### Density, band gap and mean nearest-neighbour distance for a set of crystals of space group P3m1

For 13 crystals of space group P3m1, the density, band gap and mean nearest-neighbour distance were calculated with LAK, using VASP. The values are given in the table below.

```
crystal	density (g/cm³)	band gap (eV)	mean nearest-neighbour distance (Å)
Al5BP6	2.37	1.45	2.279
Al5BN6	3.25	4.88	1.806
Al5BAs6	3.73	0.67	2.383
AlInAsP	4.11	1.52	2.504
TiC	4.28	0.18	2.057
SiGe7	4.70	0.49	2.479
Cd2SeS	4.90	1.38	2.617
In2AsP	4.91	0.73	2.622
MgSnN2	4.99	0.24	2.054
Ge3C	5.28	0.00	2.173
SiGe2Pb3	6.50	0.00	2.788
SnC	6.56	1.27	2.206
WSiC2	8.36	0.00	1.948
```

Along Al5BN6 4.88 eV, Al5BP6 1.45 eV, Al5BAs6 0.67 eV, where only one element moves down its group, each step is accompanied by a fall in the band gap. Crystals with a larger band gap mostly have a lower density. SnC and TiC run against this tendency. Although SnC has the larger band gap (1.27 eV, compared with 0.18 eV for TiC), its density of 6.56 g/cm³ is higher than the 4.28 g/cm³ of TiC. Similarly, the tendency is not reproduced in the comparison of Cd2SeS with Al5BAs6. Of the two, Cd2SeS has the larger band gap (1.38 eV, compared with 0.67 eV for Al5BAs6), while its density (4.90 g/cm³) is higher than that of Al5BAs6 (3.73 g/cm³).